**Films with (100) faces: surface energy and mean nearest-neighbour distance**

The numbers in this table are calculated, not measured: surface energy and mean nearest-neighbour distance for 9 films with (100) faces, from PET-MAD-S 1.6 runs in UPET 0.3.1.

| crystal | crystal structure | film | surface energy (J/m²) | mean nearest-neighbour distance (Å) |
|---|---|---|---|---|
| SiGeO4(100) | P2_1 | 4.4 Å | 0.56 | 1.64 |
| HfO2(100) | P4_2/mnm | 7.3 Å | 1.60 | 2.00 |
| Zn5SeS4(100) | Imm2 | 7.7 Å | 0.50 | 2.29 |
| Zn3Ru(100) | I4/mmm | 5.6 Å | 1.78 | 2.56 |
| TiMo(100) | Cmmm | 4.7 Å | 2.69 | 2.59 |
| TaW(100) | Cmmm | 12.8 Å | 3.51 | 2.72 |
| ZrAl3(100) | I4/mmm | 8.0 Å | 1.75 | 2.82 |
| Ag(100) | C2/m | 7.3 Å | 1.11 | 2.83 |
| Cs2PdI6(100) | I4/mmm | 4.6 Å | 0.14 | 2.97 |

In this table, surface energy and mean nearest-neighbour distance don't show any clear relation. The surface energy of TaW(100) is highest in the table at 3.51 J/m², while that of Cs2PdI6(100) is lowest at 0.14 J/m².